Here we look at 14 sheets that contain tungsten. Their energy above the bulk and band gap, given in the table, come from calculations with r2SCAN+D3(BJ) carried out in GPAW.

| crystal | form | energy above the bulk (J/m²) | band gap (eV) |
|---|---|---|---|
| W2MoSe3S3 | single layer | 0.43 | 1.7 |
| WMoS4 | single layer | 0.44 | 1.8 |
| W3Se2S4 | single layer | 0.45 | 1.9 |
| W3MoTeS7 | 2 layers | 0.46 | 1.1 |
| WMoSe2S2 | 3 layers | 0.46 | 1.1 |
| W3SeS5 | 2 layers | 0.47 | 1.3 |
| TaWMoS6 | single layer | 0.48 | 0.0 |
| WTeSe | 3 layers | 0.49 | 0.3 |
| VWS4 | single layer | 0.49 | 0.0 |
| NbW3Se4S4 | 2 layers | 0.49 | 0.0 |
| WMo3Se4S4 | 2 layers | 0.50 | 0.9 |
| TaWS4 | 2 layers | 0.52 | 0.0 |
| TaWTe2S2 | 2 layers | 0.53 | 0.0 |
| WAsBr | single layer | 0.62 | 1.0 |

- If we split the table, the 3 crystals that contain tantalum come to a mean band gap of 0.0 eV, and the remaining ones to 1.0 eV.
- There is a general tendency for the energy above the bulk to be lower in crystals whose band gap is larger, even if not every pair follows it.
- One exception is WAsBr compared with TaWMoS6. Its band gap of 1.0 eV exceeds the 0.0 eV of TaWMoS6, while its energy above the bulk of 0.62 J/m² is higher than the 0.48 J/m² of TaWMoS6.